**Crystals that contain yttrium: elastic constants C44**

For 12 crystals that contain yttrium we calculated elastic constants C44 with PBE, using the unnamed plane-wave code, and collected the results in the table. Mean atomic masses are listed for reference. They follow from the formula alone.

| crystal | structure | mean atomic mass (u) | C44 (GPa) |
|---|---|---|---|
| Y2ScBN4 | I4/mmm | 36.20 | 78.57 |
| Y2AlGaN4 | P3m1 | 41.32 | 32.19 |
| LuYAl2O6 | P-3m1 | 41.38 | 129.55 |
| Y2Sc6CN | Fm-3m | 47.36 | 28.01 |
| Y2GaN3 | P3m1 | 48.26 | 45.44 |
| YCd4PO4 | P4/mmm | 63.35 | 29.47 |
| Y5Si3Ge | P6_3/mcm | 66.82 | 44.63 |
| CaLiY6 | P-6m2 | 72.56 | 9.45 |
| Y2Ga5In | I4/mmm | 80.16 | 31.25 |
| YSb | rock salt | 105.33 | 24.18 |
| YScPb | I4/mmm | 113.69 | 29.66 |
| YBi | rock salt | 148.94 | 19.96 |

The elastic constant C44 and the mean atomic mass tend to move in opposite directions: a higher elastic constant C44 usually comes with a lower mean atomic mass. An exception appears with Y5Si3Ge (elastic constant C44 44.63 GPa, mean atomic mass 66.82 u) and Y2Sc6CN (elastic constant C44 28.01 GPa, mean atomic mass 47.36 u): the crystal with the higher elastic constant C44, Y5Si3Ge, has the higher mean atomic mass. YCd4PO4 and YScPb have nearly the same elastic constant C44 (29.47 GPa and 29.66 GPa) but clearly different mean atomic masses: 63.35 u and 113.69 u. The elastic constant C44 ranges from 9.45 GPa for CaLiY6 up to 129.55 GPa for LuYAl2O6.